# Computed ionisation energy, band gap and electron affinity for films with (100) faces

Below are 7 films with (100) faces with their ionisation energy, band gap and electron affinity. All values were calculated with PBE0 using the unnamed code. The structures used here come from an earlier relaxation with r2SCAN.

| crystal | crystal structure | film | ionisation energy (eV) | band gap (eV) | electron affinity (eV) |
|---|---|---|---|---|---|
| In3AsP2(100) | Imm2 | 4.2 Å | 6.1 | 3.081 | 2.994 |
| Ga2In3As5(100) | Imm2 | 4.2 Å | 5.9 | 2.842 | 3.103 |
| GaAlN2(100) | P-4m2 | 4.7 Å | 6.4 | 3.275 | 3.111 |
| ZrSO(100) | P4/nmm | 10.7 Å | 6.9 | 3.111 | 3.784 |
| MgCdHg3S5(100) | Imm2 | 8.3 Å | 6.7 | 2.700 | 4.024 |
| Sr2GaSbO6(100) | I4/m | 11.0 Å | 7.4 | 3.323 | 4.090 |
| FeAs2(100) | Pnnm | 7.9 Å | 5.1 | 0.418 | 4.633 |

FeAs2(100) comes out on top for electron affinity with 4.633 eV, while In3AsP2(100) sits at the bottom with 2.994 eV. For this set, the electron affinity and the ionisation energy look largely unrelated.